**Calculated values: density and volume per atom of crystals that contain titanium**

For 11 crystals that contain titanium I calculated density and volume per atom with PBEsol. The runs were done in VASP 6.6.1, and the results are in the table. Mean atomic mass comes from the formula alone, not from the calculations.

| crystal | structure | density (g/cm³) | volume per atom (Å³) | mean atomic mass (u) |
|---|---|---|---|---|
| HfTiSi2O8 | I-4 | 6.2 | 9.2 | 34.21 |
| CaTiFe2O6 | R3 | 4.6 | 10.7 | 29.56 |
| Sr2TiMoO6 | I4/m | 5.7 | 12.1 | 41.51 |
| LiTiPt2 | Heusler | 13.2 | 14.0 | 111.24 |
| Ti3WSi4 | Pm | 6.4 | 14.3 | 54.97 |
| Ti3Ru7W3 | R3m | 12.1 | 14.8 | 107.89 |
| TiZn | R-3m | 6.2 | 15.1 | 56.62 |
| Ti2Ta | P3m1 | 9.1 | 16.8 | 92.23 |
| TiOsSb | P31m | 11.2 | 17.8 | 119.95 |
| TiSiO4 | Ima2 | 1.7 | 22.4 | 23.32 |
| HfTiO4 | P-3m1 | 3.0 | 26.8 | 48.39 |

In this set, mean atomic mass does not follow volume per atom in any clear way. Caveat: the calculations say nothing about synthesis. Some of these crystals exist only on paper.